## Band gap, mean nearest-neighbour distance and density of crystals with the rutile structure

Calculations with HSE12s in the unnamed code provide the band gap, mean nearest-neighbour distance and density of the 8 crystals with the rutile structure shown in the table below. Of the quantities listed, only the mean atomic mass is independent of the calculations, since it is fixed by the formula.

| crystal | band gap (eV) | mean nearest-neighbour distance (Å) | density (g/cm³) | mean atomic mass (u) |
|---|---|---|---|---|
| RuS2 | 0.00 | 2.29 | 5.428 | 55.06 |
| RuSe2 | 0.00 | 2.41 | 7.268 | 86.34 |
| VS2 | 0.00 | 2.26 | 3.803 | 38.35 |
| RuO2 | 0.00 | 1.89 | 7.301 | 44.36 |
| GeS2 | 0.22 | 2.30 | 3.785 | 45.58 |
| SnO2 | 3.61 | 2.05 | 7.067 | 50.24 |
| TiO2 | 3.79 | 1.93 | 4.355 | 26.62 |
| GeO2 | 4.66 | 1.86 | 6.377 | 34.88 |

Of the crystals listed, RuSe2 has the largest mean nearest-neighbour distance, at 2.41 Å, and GeO2 the smallest mean nearest-neighbour distance, at 1.86 Å. In general, the mean atomic mass increases with the mean nearest-neighbour distance, although the correspondence is not strict. VS2 departs from this trend. Its mean nearest-neighbour distance is larger than that of RuO2 (2.26 Å against 1.89 Å), yet its mean atomic mass is lower (38.35 u against 44.36 u).